The table below collects the calculated mean nearest-neighbour distance and minimum optical phonon frequency of 14 crystals that contain indium, obtained with SevenNet-0 in SevenNet. Unlike the other columns, the mean atomic mass comes from the formula, not from the calculations.

| crystal | mean atomic mass (u) | mean nearest-neighbour distance (Å) | min. optical phonon at Γ (cm⁻¹) |
|---|---|---|---|
| InCuAgIr (Pmmm) | 119.6 | 2.7652 | 81.0 |
| Mg2GaIn3O8 (R-3m) | 42.2 | 2.0705 | 76.2 |
| GaInAsP (R3m) | 72.6 | 2.5041 | 64.4 |
| MgIn2SnO6 (P-6m2) | 46.9 | 2.0530 | 61.3 |
| GaInGeO4 (R3m) | 45.9 | 2.0271 | 55.6 |
| In2Co (I4/mmm) | 96.2 | 2.7462 | 54.7 |
| In6PN5 (Cm) | 65.8 | 2.2219 | 43.1 |
| AlIn5As3N3 (Cm) | 72.3 | 2.2341 | 29.8 |
| In4CdSb4S (R3m) | 109.1 | 2.7737 | 22.2 |
| CaIn2SbP (P6_3mc) | 84.5 | 2.8274 | 20.9 |
| InAgPCl (P-6m2) | 72.3 | 2.7319 | −46.1 |
| KHf2InO6 (P4/mmm) | 60.7 | 2.2085 | −151.4 |
| InAgSn2O6 (I-42m) | 55.6 | 2.1432 | −201.8 |
| In3BN4 (Pm) | 51.4 | 1.8866 | −441.5 |

Within this set, knowing the minimum optical phonon frequency gives no clear indication of the mean nearest-neighbour distance. Between In3BN4 and InCuAgIr lies the full spread in minimum optical phonon frequency, from −441.5 cm⁻¹ to 81.0 cm⁻¹. Despite almost equal minimum optical phonon frequencies, 55.6 cm⁻¹ for GaInGeO4 and 54.7 cm⁻¹ for In2Co, the two differ clearly in mean nearest-neighbour distance: 2.0271 Å against 2.7462 Å. In the table of phonon frequencies, negative entries stand for imaginary frequencies, and an imaginary frequency indicates that the structure is not stable in this form. As with any calculations of this type, they do not establish that all of these crystals can be made, and some exist only on paper.